Crystals that contain selenium: band gaps

We report calculated band gaps for 12 crystals that contain selenium. Calculations used AM05 in Elk. Geometries were taken from a preceding PBE relaxation. The mean atomic mass column is obtained from composition alone, not from the calculations.

| crystal | band gap (eV) | mean atomic mass (u) |
|---|---|---|
| ZnCdSeS (Pmm2) | 0.874 | 72.21 |
| Sn2SeS (Pmm2) | 0.000 | 87.11 |
| Cd2TeSe (P-4m2) | 0.363 | 107.85 |
| HgSe (P3_221) | 1.090 | 139.78 |
| CuBiSeO (P4/nmm) | 0.237 | 91.87 |
| CdSe (rock salt) | 0.000 | 95.69 |
| In2Se3 (Imm2) | 0.208 | 93.31 |
| Ni2SeS (P-6m2) | 0.000 | 57.10 |
| Mg3ZnSe4 (P-43m) | 2.072 | 56.77 |
| MgSnTeSe (P4/mmm) | 0.000 | 87.40 |
| TaNbSe8 (P422) | 0.000 | 90.56 |
| Zn2SeS (P3m1) | 1.321 | 60.45 |

Crystals that contain zinc (3 in total) show a mean band gap of 1.422 eV, compared with 0.211 eV for the others. No clear relation between band gap and mean atomic mass is apparent in this set.

These calculations do not establish whether all of these crystals can be synthesised. Some are known only as computed structures.